Computed Poisson's ratio, volume per atom and Young's modulus of crystals that contain sulfur

Listed below are the Poisson's ratio, volume per atom and Young's modulus of 12 crystals that contain sulfur. The values were calculated with UPET at the PET-OMat-S+D3(BJ) level.

```
crystal         structure  Poisson's ratio  volume per atom (Å³)  Young's modulus (GPa)
Ga4In4Se5S3          P3m1            0.267                25.728                     42
SeS2                   C2            0.223                23.682                     30
Al2Ga4Se3S3            Cm            0.249                22.984                     48
La2Se2S             P-6m2            0.396                33.914                     31
ZrSO                P2_13            0.331                15.396                    140
HfSnSeS3             C2/m            0.264                22.975                     55
Co4Sb3AsS4             R3            0.237                15.511                    215
Cu2S         antifluorite            0.402                13.635                     75
Sb4SeS3I4              Pm            0.245                29.362                     33
WSeS                P-3m1            0.231                18.773                     95
BeCd5SeS5              Cm            0.360                23.518                     50
Mg4Te2SeS              Pm            0.372                28.161                     33
```

A broad inverse correlation between Young's modulus and volume per atom is observed, with a higher Young's modulus mostly going together with a smaller volume per atom. One counterexample is found in Sb4SeS3I4, whose Young's modulus is higher than that of SeS2 (33 GPa against 30 GPa) while its volume per atom is larger (29.362 Å³ against 23.682 Å³). The trend is also broken by Co4Sb3AsS4 and Cu2S, since the Young's modulus of Co4Sb3AsS4 (215 GPa) is higher than that of Cu2S (75 GPa), while the volume per atom of Co4Sb3AsS4 (15.511 Å³) is larger than that of Cu2S (13.635 Å³). When the crystals are divided according to whether they contain selenium, mean volumes per atom of 25.455 Å³ (for the 9 that do) and 14.847 Å³ (for the others) are obtained. The volumes per atom range from 13.635 Å³ for Cu2S to 33.914 Å³ for La2Se2S.